Point defects in crystals that contain sulfur: outward shift of the neighbours, maximum shift of a host atom and gap between filled and empty levels

This table collects calculated outward shift of the neighbours, maximum shift of a host atom and gap between filled and empty levels for 9 point defects in crystals that contain sulfur, obtained with PBEsol as implemented in VASP.

| crystal | crystal structure | defect | mean outward shift of neighbours (Å) | max. shift of a host atom (Å) | gap between filled and empty levels (eV) |
|---|---|---|---|---|---|
| AgAsS2 | R-3 | S-on-As antisite, cell of 24 atoms | 0.09 | 0.433 | 0.000 |
| SiSn3S8 | – | S vacancy (site 2 of 3), sheet, cell of 23 atoms | 0.09 | 0.534 | 0.503 |
| FeRuS4 | P2/m | Fe-on-Ru antisite, +1.5% biaxial strain in the (010) plane, cell of 24 atoms | −0.06 | 0.066 | 0.637 |
| Ag2S | Cmcm | Ag vacancy (3-fold site), −2.4% biaxial strain in the (001) plane, cell of 23 atoms | −0.13 | 0.706 | 0.000 |
| Cd4TeSeS2 | Amm2 | S-on-Te antisite, cell of 32 atoms | −0.21 | 0.212 | 0.339 |
| ZnS | R3m | S vacancy (site 3 of 4), cell of 31 atoms | −0.22 | 0.546 | 1.694 |
| Mg8SeS7 | P3m1 | S vacancy (site 1 of 7), cell of 47 atoms | −0.23 | 0.317 | 2.006 |
| Zn6SeS5 | P3m1 | S vacancy (site 3 of 5), cell of 35 atoms | −0.32 | 0.692 | 1.243 |
| Cd3SeS2 | Imm2 | Cd vacancy (next to 2 S and 2 Se), cell of 29 atoms | −0.47 | 0.887 | 0.894 |

In general, a larger outward shift of the neighbours goes with a smaller gap between filled and empty levels in this table, though not in every case. This does not hold for the S vacancy in SiSn3S8 and the Ag vacancy in Ag2S. The outward shift of the neighbours of the S vacancy in SiSn3S8 is larger (0.09 Å against −0.13 Å), while its gap between filled and empty levels is larger (0.503 eV against 0.000 eV).